LDA calculations in SIESTA supplied the minimum direct gap, mean nearest-neighbour distance and density of the 9 crystals of four elements in the following table. The column of mean atomic mass derives from the formula alone, not from the calculations.

```
crystal      structure  minimum direct gap (eV)  mean nearest-neighbour distance (Å)  density (g/cm³)  mean atomic mass (u)
Mg5PbSe3S3          Cm                    2.483                                2.490             3.60                    55
ZrSnSeS3          P3m1                    1.166                                2.580             4.77                    64
AlB2Sb2As         P3m1                    1.483                                2.230             5.23                    61
Sr3Ga2Cl2O5     I4/mmm                    2.721                                2.250             5.25                    46
BaZr2SnO6         Pmm2                    3.001                                2.146             6.26                    53
Li2Nb2PbO7      I4/mmm                    2.086                                2.022             6.28                    43
Sr2LiAuO4       P4/mmm                    1.169                                2.137             6.96                    55
Hf2SnPbO6       P4/mmm                    2.004                                2.204             9.57                    78
BaHf2PbO6       P4/mmm                    3.600                                2.215             9.62                    80
```

On the whole, the mean nearest-neighbour distance is smaller where the density is higher. BaHf2PbO6 and Li2Nb2PbO7 do not fit the pattern. With 9.62 g/cm³, BaHf2PbO6 has a higher density than Li2Nb2PbO7 with 6.28 g/cm³, yet the mean nearest-neighbour distance of BaHf2PbO6 (2.215 Å) is larger than that of Li2Nb2PbO7 (2.022 Å). Dividing the table by whether the crystals contain oxygen gives a mean density of 7.32 g/cm³ for the 6 that do and 4.53 g/cm³ for those that do not. Of the crystals in the table, BaHf2PbO6 has the highest density, at 9.62 g/cm³, and Mg5PbSe3S3 the lowest, at 3.60 g/cm³.